### Computed density, Young's modulus and bulk modulus for a set of crystals of space group Amm2

For 7 crystals of space group Amm2, the density, Young's modulus and bulk modulus were computed with PBEsol. The program used was the unnamed code. The table summarises the results. The mean atomic mass given in the table is not a result of the calculations. It follows directly from the chemical formula.

<table>
<tr><th>crystal</th><th>density (g/cm³)</th><th>Young's modulus (GPa)</th><th>mean atomic mass (u)</th><th>bulk modulus (GPa)</th></tr>
<tr><td>BaNa3Sr2P3</td><td>3.415</td><td>68</td><td>53</td><td>39.12</td></tr>
<tr><td>MgCuH3F</td><td>3.078</td><td>39</td><td>18</td><td>38.64</td></tr>
<tr><td>Ni2Pd4Si3</td><td>9.005</td><td>176</td><td>70</td><td>206.60</td></tr>
<tr><td>NiCu2Sn</td><td>9.525</td><td>139</td><td>76</td><td>150.14</td></tr>
<tr><td>Al10GaInAs12</td><td>4.034</td><td>98</td><td>56</td><td>70.62</td></tr>
<tr><td>Sr2NbBiO6</td><td>4.162</td><td>29</td><td>57</td><td>40.06</td></tr>
<tr><td>SrZrSi2</td><td>4.457</td><td>104</td><td>59</td><td>60.72</td></tr>
</table>

The order of the crystals by density is identical to their order by mean atomic mass.